### Table of density of states near the Fermi level, distance to the site's neighbours and change in volume per atom for point defects in crystals that contain scandium

Here we report calculated density of states near the Fermi level, distance to the site's neighbours and change in volume per atom for 9 point defects in crystals that contain scandium. All values come from r2SCAN+SOC calculations run in the unnamed code.

```json
[
  {"crystal": "Sc", "crystal structure": "fcc", "defect": "Hf-doped, cell of 27 atoms", "DOS within 0.4 eV of the Fermi level (states/eV per atom)": 1.7, "mean distance to neighbours (Å)": 3.218, "change in volume (%)": -0.68},
  {"crystal": "ScAl2", "crystal structure": "cubic Laves", "defect": "Zr-doped, cell of 24 atoms", "DOS within 0.4 eV of the Fermi level (states/eV per atom)": 0.5, "mean distance to neighbours (Å)": 3.153, "change in volume (%)": -0.39},
  {"crystal": "Sc3InN", "crystal structure": "Pm-3m", "defect": "Sn-doped, cell of 35 atoms", "DOS within 0.4 eV of the Fermi level (states/eV per atom)": 0.5, "mean distance to neighbours (Å)": 3.151, "change in volume (%)": -0.13},
  {"crystal": "ThSc3As4", "crystal structure": "Pm-3m", "defect": "25% Sn", "DOS within 0.4 eV of the Fermi level (states/eV per atom)": 0.3, "mean distance to neighbours (Å)": 2.886, "change in volume (%)": 5.09},
  {"crystal": "Sc5Ge3", "crystal structure": "P6_3/mcm", "defect": "Hf-doped, cell of 32 atoms", "DOS within 0.4 eV of the Fermi level (states/eV per atom)": 0.6, "mean distance to neighbours (Å)": 2.865, "change in volume (%)": -0.28},
  {"crystal": "Sc2AlSi2", "crystal structure": "P4/mbm", "defect": "Tl-doped, cell of 30 atoms", "DOS within 0.4 eV of the Fermi level (states/eV per atom)": 0.4, "mean distance to neighbours (Å)": 2.752, "change in volume (%)": 1.49},
  {"crystal": "ScS", "crystal structure": "rock salt", "defect": "Se-doped, cell of 32 atoms", "DOS within 0.4 eV of the Fermi level (states/eV per atom)": 0.5, "mean distance to neighbours (Å)": 2.719, "change in volume (%)": 0.98},
  {"crystal": "Sc7P3", "crystal structure": "P6_3mc", "defect": "W-doped, cell of 40 atoms", "DOS within 0.4 eV of the Fermi level (states/eV per atom)": 0.8, "mean distance to neighbours (Å)": 2.619, "change in volume (%)": -1.67},
  {"crystal": "Sc2C", "crystal structure": "CdI2 type", "defect": "Hf-doped, cell of 27 atoms", "DOS within 0.4 eV of the Fermi level (states/eV per atom)": 0.7, "mean distance to neighbours (Å)": 2.207, "change in volume (%)": -0.68}
]
```

At the top end of the density of states near the Fermi level values sits Hf-doped Sc with 1.7 states/eV per atom. At the bottom end is ThSc3As4 with 25% Sn with 0.3 states/eV per atom. Crystals with a larger change in volume per atom mostly show a lower density of states near the Fermi level, although not every pair need follow this. One departure concerns Hf-doped Sc and W-doped Sc7P3. With -0.68 %, Hf-doped Sc has a larger change in volume per atom than W-doped Sc7P3 with -1.67 %, but its density of states near the Fermi level is higher: 1.7 states/eV per atom compared with 0.8 states/eV per atom.